**Elastic constant C11 and elastic constant C33 of crystals that contain cadmium**

For 8 crystals that contain cadmium I calculated the elastic constant C11 and elastic constant C33 with PBEsol in the unnamed plane-wave code. The results are in the table that follows.

\begin{tabular}{lrr}
\hline
crystal & C11 (GPa) & C33 (GPa) \\
\hline
CaCdO2 (P4/mmm) & 251.03 & 152.49 \\
Cd2SeO (P-4m2) & 107.87 & 63.76 \\
VCd3 (I4/mmm) & 84.77 & 85.71 \\
MgCd5Se3S3 (P3m1) & 82.90 & 87.63 \\
Cd4HgS5 (I-4) & 79.72 & 73.81 \\
Cd3Te2Se (I-4m2) & 68.65 & 54.70 \\
MgCd5Te3Se3 (P3m1) & 64.67 & 71.63 \\
Cd4HgTe5 (I-4) & 56.94 & 52.81 \\
\hline
\end{tabular}

The elastic constant C11 ranges from 56.94 GPa for Cd4HgTe5 to 251.03 GPa for CaCdO2. The data show a positive link between elastic constant C11 and elastic constant C33, although some crystals may not follow it.

One exception is Cd2SeO: its elastic constant C11 is higher than that of MgCd5Se3S3 (107.87 GPa against 82.90 GPa), yet its elastic constant C33 is lower (63.76 GPa against 87.63 GPa). The 3 crystals that contain tellurium have a mean elastic constant C11 of 63.42 GPa. For the others the mean is 121.26 GPa.